Crystals of space group P-6m2 and their calculated lattice parameter c, elastic constant C11 and elastic constant C12

For 11 crystals of space group P-6m2, we calculated the lattice parameter c, elastic constant C11 and elastic constant C12 with r2SCAN+D3(BJ), using the unnamed plane-wave code, and collect the results in the following table.

| crystal | c (Å) | C11 (GPa) | C12 (GPa) |
|---|---|---|---|
| NbMoS4 | 12.223 | 206.8 | 66.2 |
| TaMoS4 | 12.272 | 218.4 | 66.7 |
| HfMoS4 | 12.304 | 180.6 | 68.2 |
| WMoS4 | 12.378 | 245.9 | 60.1 |
| WMoSe2S2 | 12.698 | 220.3 | 50.4 |
| WMoSe4 | 13.044 | 195.3 | 43.9 |
| WMoTe2Se2 | 13.563 | 164.4 | 33.9 |
| MoTeSe | 13.565 | 157.4 | 37.2 |
| WTeSe | 13.630 | 172.2 | 32.2 |
| Ga2SeS | 15.805 | 112.9 | 29.8 |
| Ga2TeSe | 16.442 | 90.2 | 23.5 |

Looking down the table, one sees that the elastic constant C11 mostly runs opposite to the lattice parameter c: crystals with a larger lattice parameter c usually have a lower elastic constant C11. WMoS4 is an exception to this trend: its lattice parameter c is larger than that of NbMoS4 (12.378 Å against 12.223 Å), yet its elastic constant C11 is higher (245.9 GPa against 206.8 GPa).

The tendency is broken again by WMoSe2S2 and HfMoS4. For WMoSe2S2 we find a larger lattice parameter c than for HfMoS4, namely 12.698 Å against 12.304 Å, and yet an elastic constant C11 of 220.3 GPa, which is higher than the 180.6 GPa found for HfMoS4. HfMoS4 and WMoS4 have nearly the same lattice parameter c (12.304 Å and 12.378 Å), but their elastic constant C11 differs clearly: 180.6 GPa for HfMoS4 and 245.9 GPa for WMoS4. The elastic constant C11 is highest for WMoS4 (245.9 GPa) and lowest for Ga2TeSe (90.2 GPa).